### Crystals of space group P2/m that contain nitrogen: lattice parameter a, lattice parameter b and formation energy

The data set covers 9 crystals of space group P2/m that contain nitrogen. For each crystal it gives lattice parameter a, lattice parameter b and formation energy, calculated with SevenNet-l3i5 using SevenNet.

| crystal | a (Å) | b (Å) | formation energy (eV/atom) |
|---|---|---|---|
| YScIn2N4 | 5.6925 | 3.3626 | -0.7858 |
| ZrHfCN | 5.6775 | 3.2742 | -1.4043 |
| Zr3Hf2Ti3N8 | 6.3263 | 3.1646 | -1.7206 |
| Sc2AlInN4 | 5.4185 | 3.1876 | -1.0982 |
| Hf2CN | 5.6334 | 3.2493 | -1.4604 |
| Sc2GaInN4 | 5.4589 | 3.2247 | -0.8769 |
| HfTi2N3 | 5.3403 | 3.0892 | -1.7566 |
| HfWMo2N4 | 5.0145 | 2.8903 | -0.6189 |
| Sc2AlGa3N6 | 5.2947 | 3.0726 | -0.8316 |

The lattice parameter a ranges from 5.0145 Å for HfWMo2N4 to 6.3263 Å for Zr3Hf2Ti3N8. A larger lattice parameter b tends to go with a larger lattice parameter a. Hf2CN and Zr3Hf2Ti3N8 run against this tendency. The lattice parameter b of Hf2CN is larger, at 3.2493 Å against 3.1646 Å. Yet its lattice parameter a is smaller, at 5.6334 Å against 6.3263 Å. The data do not establish that all of these crystals can be made. A number of them have only been calculated.